Computed shear modulus, Poisson's ratio, elastic constant C11 and lattice parameter a for crystals of space group Fm-3m that contain oxygen

For 19 crystals of space group Fm-3m that contain oxygen I calculated shear modulus, Poisson's ratio, elastic constant C11 and lattice parameter a with PBEsol. The runs were done in Quantum ESPRESSO 7.5, and the results are in the table.

| crystal | shear modulus (GPa) | Poisson's ratio | C11 (GPa) | a (Å) |
|---|---|---|---|---|
| CaGe2PbO6 | 119.36 | 0.2358 | 310.76 | 7.59 |
| Sr2TiMnO6 | 119.18 | 0.2393 | 348.34 | 7.66 |
| Sr2TaAlO6 | 115.03 | 0.2417 | 325.05 | 7.77 |
| BaGe2PbO6 | 113.97 | 0.2246 | 272.15 | 7.76 |
| KLaTi2O6 | 113.92 | 0.2546 | 358.30 | 7.77 |
| Ba2NbAlO6 | 103.32 | 0.2516 | 272.22 | 7.95 |
| Sr2MgSO6 | 102.24 | 0.2222 | 253.91 | 7.51 |
| Ba2ScTaO6 | 101.00 | 0.2438 | 306.14 | 8.19 |
| BaSrZr2O6 | 96.80 | 0.2538 | 332.74 | 8.32 |
| BaSrNb2O6 | 91.79 | 0.2908 | 363.73 | 8.10 |
| Ba2MgWO6 | 80.93 | 0.2506 | 221.20 | 8.07 |
| Ba2NiWO6 | 75.82 | 0.2872 | 234.45 | 8.02 |
| Ba2MgSO6 | 74.49 | 0.2701 | 189.53 | 7.80 |
| Ca6GeO8 | 73.02 | 0.2345 | 216.68 | 9.36 |
| Ba2ZnWO6 | 62.98 | 0.3118 | 199.94 | 8.10 |
| Ba2NaClO6 | 53.76 | 0.2628 | 160.96 | 8.03 |
| Ba2NaBrO6 | 52.53 | 0.2549 | 161.52 | 8.19 |
| KBa2BrO6 | 40.14 | 0.2996 | 180.34 | 8.41 |
| Ba6GeO8 | 40.04 | 0.2916 | 143.33 | 10.62 |

- The highest shear modulus in the table belongs to CaGe2PbO6 (119.36 GPa), the lowest to Ba6GeO8 (40.04 GPa).
- Crystals with a higher shear modulus tend to have a higher elastic constant C11 as well, though not without exceptions.
- BaGe2PbO6 goes against this: its shear modulus is higher than that of BaSrNb2O6 (113.97 GPa against 91.79 GPa), yet its elastic constant C11 is lower (272.15 GPa against 363.73 GPa).
- Splitting the table, the 13 crystals that contain barium average 75.97 GPa in shear modulus, against 107.12 GPa for all others.